Calculations with TPSS in VASP 6.6.1 were carried out for 15 crystals that contain nickel, and the resulting density and volume per atom are tabulated below. Values of the mean atomic mass derive from the formula rather than from the calculations.

| crystal | structure | mean atomic mass (u) | density (g/cm³) | volume per atom (Å³) |
|---|---|---|---|---|
| CoNiIrW | Pmmm | 123 | 16.3 | 12.6 |
| CoNiIrMo | Pmmm | 101 | 13.4 | 12.6 |
| Ni3Pt | Cu3Au type | 93 | 13.0 | 11.9 |
| NiRu5 | P-6m2 | 94 | 11.9 | 13.1 |
| In2Ni3Au | P6/mmm | 100 | 10.0 | 16.6 |
| NiPtSi2 | P2_1 | 77 | 9.5 | 13.5 |
| FeNiSb | P-62m | 79 | 8.9 | 14.8 |
| Ni5Ge3 | C2/c | 64 | 8.7 | 12.1 |
| FeNi | P4/mmm | 57 | 8.7 | 11.0 |
| FeCo2NiB2 | Fmm2 | 42 | 8.1 | 8.6 |
| In2Ni3Se2 | R-3m | 81 | 7.9 | 17.0 |
| CoNiSi2 | Pmm2 | 43 | 6.5 | 11.1 |
| NiSi | Pmmn | 43 | 6.4 | 11.3 |
| AlNi | CsCl type | 43 | 6.0 | 11.8 |
| Al5Ni4Cu | P4/m | 43 | 6.0 | 12.0 |

- The largest volume per atom in the table is found for In2Ni3Se2 (17.0 Å³), the smallest for FeCo2NiB2 (8.6 Å³).
- A tendency is seen for the volume per atom to be larger in crystals whose mean atomic mass is higher.
- An exception is CoNiIrW: its mean atomic mass is higher than that of In2Ni3Se2 (123 u against 81 u), yet its volume per atom is smaller (12.6 Å³ against 17.0 Å³).
- A further exception is found for CoNiIrMo and FeNiSb: the mean atomic mass of CoNiIrMo is higher (101 u against 79 u), yet its volume per atom is smaller than that of FeNiSb (12.6 Å³ against 14.8 Å³).
- Averaged over the 4 crystals that contain cobalt, the volume per atom is 11.2 Å³. Over the other crystals it is 13.2 Å³.